Calculations with optB88-vdW in SIESTA gave longitudinal speed of sound, elastic constant C11 and Poisson's ratio for 6 crystals that contain germanium. The table collects the results.

| crystal | longitudinal speed of sound (km/s) | C11 (GPa) | Poisson's ratio |
|---|---|---|---|
| GeO2 (P4_2/mnm) | 7.506 | 227.96 | 0.267 |
| Ge2SeS (R-3m) | 4.907 | 109.26 | 0.201 |
| HfGeN2 (P4/mmm) | 5.612 | 312.69 | 0.302 |
| Sc4GeTe7 (P-3m1) | 3.736 | 81.29 | 0.257 |
| ZnGeN2 (R-3m) | 7.170 | 400.41 | 0.251 |
| Mg2Ge (antifluorite) | 6.010 | 111.26 | 0.164 |

The elastic constant C11 is highest for ZnGeN2 (400.41 GPa). It is lowest for Sc4GeTe7 (81.29 GPa). A higher longitudinal speed of sound mostly goes with a higher elastic constant C11. This is a tendency, not a strict rule. One exception is GeO2. Its longitudinal speed of sound of 7.506 km/s exceeds the 5.612 km/s of HfGeN2. Its elastic constant C11, 227.96 GPa, is nevertheless lower than the 312.69 GPa of HfGeN2.